Crystals of space group R-3m that contain carbon: formation energy, density and elastic constant C44

Using UPET at the PET-OMat-S level, we obtain the formation energy, density and elastic constant C44 for 9 crystals of space group R-3m that contain carbon. The table below summarizes them.

| crystal | formation energy (eV/atom) | density (g/cm³) | C44 (GPa) |
|---|---|---|---|
| Na6TeC | 0.1862 | 2.03 | 3.66 |
| Sc2CN | -1.0603 | 3.94 | 105.32 |
| Nb3V2CN4 | -0.8288 | 7.29 | 114.72 |
| Hf2Ti4C5 | -0.7035 | 7.26 | 118.46 |
| YNbC2 | -0.4642 | 6.42 | 151.53 |
| HfCr4C5 | -0.0297 | 8.02 | 159.17 |
| Ta3W2C5 | -0.2720 | 14.74 | 185.73 |
| Zr2Nb2WC5 | -0.5388 | 8.60 | 188.51 |
| ZrTa6C7 | -0.6947 | 13.07 | 215.20 |

The density and the elastic constant C44 largely move together: where the density is higher, the elastic constant C44 is usually higher too. Compare Nb3V2CN4 with YNbC2. The density of Nb3V2CN4 is higher (7.29 g/cm³ against 6.42 g/cm³), while its elastic constant C44 is lower (114.72 GPa against 151.53 GPa).